### Crystals of space group Cmmm: computed volume per atom and density

We look at 9 crystals of space group Cmmm in this table. The volume per atom and density were calculated with LDA, using ABINIT.

```
crystal	volume per atom (Å³)	density (g/cm³)
TaW	16.2	18.73
WMo	15.3	15.22
NbW	16.1	14.25
TiTa	16.5	11.49
CuPd	12.8	11.01
NbRu	15.1	10.65
TiNb	16.4	7.11
Ge	18.0	6.68
TiSi	13.8	4.57
```

The density and the volume per atom do not follow each other in any clear way in this set. Remember how density is built. It is mean atomic mass (u) divided by volume per atom (Å³), times 1.6605 to convert to g/cm³. Among the crystals that contain tungsten, 3 in all, the mean density is 16.07 g/cm³. Among the others it is 8.59 g/cm³.